### Maximum atomic spin moment and band gap on the k-point mesh for a set of crystals of four elements

This table holds calculated maximum atomic spin moment and band gap on the k-point mesh for 11 crystals of four elements. The calculations were done in VASP at the r2SCAN level. All structures come from a preceding relaxation carried out with PBE+U. A gap below 0.1 eV counts as zero. The mean atomic mass in the table is not a result of the calculations. It follows directly from the formula.

| crystal | structure | mean atomic mass (u) | max. spin moment of an atom (μB) | gap on the k-point mesh (eV) |
|---|---|---|---|---|
| SrCa2V2O8 | R-3m | 31 | 0.00 | 3.6 |
| BaSr2VO5 | I4/mcm | 49 | 0.92 | 0.0 |
| Li3NbNi4O8 | C2/m | 30 | 1.65 | 1.6 |
| KLaCrO4 | Cmme | 42 | 2.11 | 0.0 |
| Cr2Ag6GeF18 | P321 | 43 | 2.76 | 0.0 |
| RbAlCoF6 | Imma | 32 | 2.77 | 1.8 |
| LaCr3CdO7 | Cmm2 | 43 | 2.86 | 0.4 |
| BaMnB2O6 | R-3c | 31 | 2.93 | 2.1 |
| MgCr4FeO8 | Imm2 | 30 | 3.58 | 0.6 |
| Sr5V3Fe2O15 | P-3m1 | 38 | 3.96 | 0.0 |
| K3MnZn2F9 | P6_3/mmc | 32 | 4.61 | 2.8 |

Crystals with a higher mean atomic mass mostly have a smaller band gap on the k-point mesh. One exception is K3MnZn2F9. Its mean atomic mass is higher than that of MgCr4FeO8 (32 u against 30 u), and still its band gap on the k-point mesh, at 2.8 eV, is larger than that of MgCr4FeO8, at 0.6 eV. The mean band gap on the k-point mesh is 0.2 eV for the 4 crystals that contain chromium and 1.7 eV for all others.

These calculations say nothing about whether all of the crystals can be made, and several of them exist only on paper.